**Minimum optical phonon frequency and shear modulus of crystals that contain oxygen**

The table covers 16 crystals that contain oxygen. Its columns give the minimum optical phonon frequency and shear modulus, as calculated with PET-MAD-S 1.6 in UPET 0.3.1.

```
crystal           structure  min. optical phonon at Γ (cm⁻¹)  shear modulus (GPa)
Cr2CO                 P-6m2                           213.28                  173
ReO3              ReO3 type                           346.89                  131
SiGe2SnO8              Immm                            25.16                  129
KTaO3      cubic perovskite                           -80.61                  118
Ir3WO8                 C2/m                            93.71                  103
PbTiO3     cubic perovskite                          -168.25                   97
HfWO4                  P2_1                           114.24                   88
AgWO3      cubic perovskite                            95.30                   88
AgBO2                 I-42d                           106.59                   86
HfWO4                P2_1/c                           -73.74                   83
Sr4NbAlO8              C2/m                           104.93                   78
Ba2SrSO6              Fm-3m                           122.65                   70
MgCdSn2O6                R3                           121.28                   67
Si2P2O               Cmc2_1                           105.28                   41
VCdBiO6                 P-1                            67.16                   39
BaMoGeO6               P312                            34.89                   37
```

No clear link between the minimum optical phonon frequency and the shear modulus appears in these data. The lowest minimum optical phonon frequency is found for PbTiO3, with -168.25 cm⁻¹. The highest is found for ReO3, with 346.89 cm⁻¹.

In the table, a negative phonon frequency stands for an imaginary frequency. An imaginary frequency means that the structure is not stable in this form. The calculations say nothing about whether every crystal here can be made. Some have so far been described only on paper.